### Calculated ionisation energy, electron affinity and minimum direct gap for films that contain oxygen

This table contains calculated values of the ionisation energy, electron affinity and minimum direct gap for 9 films that contain oxygen. The calculations were made with PBEsol0 in the unnamed plane-wave code. Prior to these calculations, the structures had been relaxed with PBE.

| crystal | crystal structure | film | ionisation energy (eV) | electron affinity (eV) | minimum direct gap (eV) |
|---|---|---|---|---|---|
| La2O3(0001) | P-3m1 | 18.6 Å | 6.885 | 0.8 | 6.226 |
| Mg2ZnO3(010) | Immm | 8.6 Å | 6.421 | 1.8 | 4.661 |
| In2MoO6(001) | P4_2/mnm | 19.3 Å | 5.893 | 2.8 | 3.091 |
| Ba2ZnMoO6(110) | Fm-3m | 11.6 Å | 6.825 | 2.9 | 3.914 |
| HfTiO4(001) | P2/c | 10.2 Å | 8.287 | 3.1 | 5.175 |
| Rh2O3(0001) | R-3c | 18.7 Å | 6.259 | 3.6 | 2.646 |
| ZrSO(100) | P4/nmm | 3.6 Å | 7.481 | 3.7 | 3.978 |
| ScAl2InO6(001) | P2_1/c | 10.3 Å | 8.556 | 4.5 | 4.020 |
| Sn3PbO8(010) | Cmmm | 6.9 Å | 9.207 | 6.9 | 2.384 |

Sn3PbO8(010) has the highest ionisation energy of the table, 9.207 eV, and In2MoO6(001) the lowest, 5.893 eV. Crystals with a larger electron affinity tend to have a higher ionisation energy as well. An exception is Rh2O3(0001): its electron affinity is larger than that of La2O3(0001) (3.6 eV against 0.8 eV), yet its ionisation energy is lower (6.259 eV against 6.885 eV).